The outward shift of the neighbours and maximum shift of a host atom shown here for 10 bismuth vacancies were not measured but calculated, with SevenNet-0+D3(BJ) as implemented in SevenNet.

```json
[
  {"crystal": "SrBi2O6", "crystal structure": "P-31m", "defect": "Bi vacancy, cell of 26 atoms", "mean outward shift of neighbours (Å)": 0.16, "max. shift of a host atom (Å)": 1.130},
  {"crystal": "BiTe", "crystal structure": "P-3m1", "defect": "Bi vacancy (site 3 of 3), cell of 35 atoms", "mean outward shift of neighbours (Å)": 0.14, "max. shift of a host atom (Å)": 0.185},
  {"crystal": "Bi2SO2", "crystal structure": "I4/mmm", "defect": "Bi vacancy, cell of 24 atoms", "mean outward shift of neighbours (Å)": 0.13, "max. shift of a host atom (Å)": 0.185},
  {"crystal": "AlBiO3", "crystal structure": "R3c", "defect": "Bi vacancy, cell of 39 atoms", "mean outward shift of neighbours (Å)": 0.12, "max. shift of a host atom (Å)": 0.234},
  {"crystal": "BiSe", "crystal structure": "P-3m1", "defect": "Bi vacancy (site 3 of 3), cell of 35 atoms", "mean outward shift of neighbours (Å)": 0.11, "max. shift of a host atom (Å)": 0.166},
  {"crystal": "Li3Bi", "crystal structure": "P6_3/mmc", "defect": "Bi vacancy, cell of 23 atoms", "mean outward shift of neighbours (Å)": 0.06, "max. shift of a host atom (Å)": 0.408},
  {"crystal": "Bi3SbTe5S", "crystal structure": "Cm", "defect": "Bi vacancy (site 3 of 3), cell of 29 atoms", "mean outward shift of neighbours (Å)": 0.04, "max. shift of a host atom (Å)": 0.258},
  {"crystal": "Bi2Te3", "crystal structure": "R-3m", "defect": "Bi vacancy, +1% biaxial strain in the (0001) plane, cell of 34 atoms", "mean outward shift of neighbours (Å)": 0.00, "max. shift of a host atom (Å)": 0.153},
  {"crystal": "BiSbTe3", "crystal structure": "Cm", "defect": "Bi vacancy (site 2 of 3), cell of 39 atoms", "mean outward shift of neighbours (Å)": -0.06, "max. shift of a host atom (Å)": 0.237},
  {"crystal": "BiSCl", "crystal structure": "Pnma", "defect": "Bi vacancy, cell of 23 atoms", "mean outward shift of neighbours (Å)": -0.40, "max. shift of a host atom (Å)": 1.750}
]
```

No clear relation between the maximum shift of a host atom and the outward shift of the neighbours was evident in this table. For the rest of the table the mean outward shift of the neighbours was 0.08 Å, whereas for the 3 crystals that contain sulfur it was -0.08 Å.